This file covers 15 crystals of four elements. Their band gaps are results of calculations with G0W0@PBE in VASP 6.6.1, not measured values. All calculations start from structures previously relaxed with r2SCAN. Unlike the other columns, the mean atomic mass is obtained from the formula alone.

```
crystal     structure  band gap (eV)  mean atomic mass (u)
Al2GaAsP2        Imm2          2.018                 43.43
CdGe2SnO7          C2          3.717                 44.40
BaSrTi2O6          Cm          3.553                 41.67
BaSrTi2O6      P4/mmm          3.160                 41.67
ScIn3Bi2N6         C2          0.548                 74.28
RbYBr2Cl2         R3m          6.445                 67.51
CaTiAl2O6         R32          3.761                 23.79
BaHfAl2O6      P4/mmm          3.458                 46.58
BaSrHf2O6       Fm-3m          5.183                 67.79
Li2ScBiS4        C2/m          2.645                 49.51
TiGeN2O            Cc          4.350                 32.90
ScIn2BN4         P3m1          1.272                 42.68
Li2MoGeO6         R-3          3.612                 27.85
YSc2AlN4         Pmmm          0.999                 32.73
Y2ScInN4         P2/m          1.488                 49.20
```

Of the crystals listed, RbYBr2Cl2 has the largest band gap (6.445 eV) and ScIn3Bi2N6 the smallest (0.548 eV). These data do not suggest a clear dependence of the band gap on the mean atomic mass. For the 5 crystals that contain scandium, the band gap averages 1.390 eV. The other crystals average 3.926 eV.